The table below gives mean nearest-neighbour distance and density of states near the Fermi level for 6 films with (10-10) faces. All values were obtained from r2SCAN calculations carried out in VASP.

| crystal | crystal structure | film | mean nearest-neighbour distance (Å) | DOS within 0.2 eV of the Fermi level (states/eV per atom) |
|---|---|---|---|---|
| AlP(10-10) | NiAs type | 15.5 Å | 2.485 | 0.2 |
| Mg2Cu3Si(10-10) | P6_3/mmc | 8.6 Å | 2.520 | 0.3 |
| VMoN2(10-10) | P-3m1 | 4.8 Å | 2.021 | 0.5 |
| ZrAlNi(10-10) | P-62m | 17.8 Å | 2.548 | 0.6 |
| RhPb(10-10) | P6/mmm | 8.2 Å | 2.726 | 0.8 |
| Ir(10-10) | hcp | 7.1 Å | 2.634 | 1.3 |

Of all entries, RhPb(10-10) shows the largest mean nearest-neighbour distance and VMoN2(10-10) the smallest, at 2.726 Å and 2.021 Å respectively. The mean nearest-neighbour distance and the density of states near the Fermi level broadly rise together: a larger mean nearest-neighbour distance usually goes with a higher density of states near the Fermi level. Compared with VMoN2(10-10), AlP(10-10) has a larger mean nearest-neighbour distance (2.485 Å versus 2.021 Å) but a density of states near the Fermi level that is lower (0.2 states/eV per atom versus 0.5 states/eV per atom), contrary to the general tendency.